## Results for films that contain tellurium: electron affinity and ionisation energy

The following table summarises electron affinity and ionisation energy for 12 films that contain tellurium. The values were computed in VASP 6.6.1 at the r2SCAN+rVV10 level. The crystal structures had been relaxed beforehand with PBEsol.

```
crystal         crystal structure                     film  electron affinity (eV)  ionisation energy (eV)
Hg2TeSe(11-20)                R3m                   11.2 Å                    4.69                     5.2
GaAgTeSe(010)                  Cm                    4.0 Å                    4.35                     4.4
In2TeS(100)                Pmn2_1                    4.2 Å                    4.29                     5.5
MgHg4Te5(100)               I-4m2                    6.9 Å                    4.07                     5.1
Ge4SnTe5(010)                  Cm                    8.4 Å                    4.02                     4.7
PbTe(110)               rock salt                   18.2 Å                    3.96                     4.9
MgCd2Te3(010)                Imm2                   20.6 Å                    3.83                     5.8
SnPbTe2(110)                    –  10 Å, Sn at the surface                    3.77                     4.1
CuBiTeO(100)               P4/nmm                    4.0 Å                    3.70                     3.7
BeTe(110)                       –  12 Å, Te at the surface                    3.48                     5.5
Pb4TeSe2S(100)             I4/mmm                   12.3 Å                    3.47                     4.4
Mg5TeS4(100)                I-4m2                    8.3 Å                    2.97                     5.3
```

At the ends of the range of the electron affinity stand Hg2TeSe(11-20) (4.69 eV) and Mg5TeS4(100) (2.97 eV). A clear connection between the ionisation energy and the electron affinity is not apparent in these data.